Using w2dynamics and PBEsol+DMFT, the maximum lasting d-shell moment, maximum instantaneous d-shell moment and band gap were calculated for 8 crystals that contain sulfur. The results are tabulated below. Before these calculations, all structures were relaxed with HSE06. The DMFT results are for the paramagnetic state at 600 K. Unlike the other columns, the mean atomic mass is obtained from the formula rather than from the calculations.

```
crystal	max. lasting moment of a d shell (μB)	max. instantaneous moment of a d shell (μB)	band gap (eV)	mean atomic mass (u)
SrMnSO6 (P312)	2.95	3.158	2.5	30
MgMnCu4Si2S8 (Pm)	4.79	4.813	2.2	40
MnCu2SiS4 (Pmn2_1)	4.79	4.813	2.3	42
MnS (wurtzite)	4.80	4.824	2.9	43
LaNbS4 (C2/c)	0.00	1.630	0.7	60
Mn5HgSe2S4 (P3m1)	4.82	4.840	1.1	63
La2NiS4 (I4/mmm)	0.54	1.105	0.0	66
La2TaNbS8 (C2)	0.07	1.629	0.8	67
```

The maximum lasting d-shell moments range from 0.00 μB for LaNbS4 to 4.82 μB for Mn5HgSe2S4. The maximum lasting d-shell moments and maximum instantaneous d-shell moments broadly follow each other: where the maximum lasting d-shell moment is larger, the maximum instantaneous d-shell moment is mostly larger too. The trend does not hold for La2NiS4 and LaNbS4. Although the maximum lasting d-shell moment of La2NiS4 is larger (0.54 μB compared with 0.00 μB), its maximum instantaneous d-shell moment of 1.105 μB is smaller than the 1.630 μB of LaNbS4.